Table of effective electron mass and minimum direct gap for crystals that contain calcium

All values in the table were calculated with PBEsol in VASP and give the effective electron mass and minimum direct gap of 7 crystals that contain calcium.

| crystal | electron mass (mₑ) | minimum direct gap (eV) |
|---|---|---|
| Sr2Ca2SiGe (Pmn2_1) | 0.2 | 0.367 |
| CaZn3O4 (R3m) | 0.2 | 0.983 |
| BaCa2AsP (P4mm) | 0.3 | 1.812 |
| CaSn2PbO6 (Amm2) | 0.5 | 2.545 |
| CaSc2HfO6 (P4/mmm) | 0.6 | 1.650 |
| SrCaHfTiO6 (F-43m) | 0.6 | 2.510 |
| Ca5Br8Cl2 (P4/n) | 1.0 | 4.340 |

In general, the minimum direct gap is larger for crystals whose effective electron mass is larger. Against this tendency, CaSc2HfO6 has a larger effective electron mass than CaSn2PbO6 (0.6 mₑ and 0.5 mₑ) and still a smaller minimum direct gap (1.650 eV and 2.545 eV).

Not all of these crystals are necessarily accessible in practice. Some exist only on paper, and the calculations do not settle this.